Calculated elastic constant C44 and mean nearest-neighbour distance are given for 6 crystals that contain indium, using r2SCAN+SOC as implemented in VASP.

| crystal | C44 (GPa) | mean nearest-neighbour distance (Å) |
|---|---|---|
| ScIn3 (Cu3Au type) | 23.03 | 3.1787 |
| InSb (wurtzite) | 17.75 | 2.8377 |
| InAs (wurtzite) | 23.28 | 2.6422 |
| InN (rock salt) | 135.64 | 2.3312 |
| Sc2AlInN4 (P4/mmm) | 161.08 | 2.1062 |
| InF3 (ReO3 type) | 14.11 | 2.0723 |

With 161.08 GPa, the elastic constant C44 of Sc2AlInN4 is the highest in the set. At the other end, InF3 has 14.11 GPa. The tabulated values show no consistent link between elastic constant C44 and mean nearest-neighbour distance.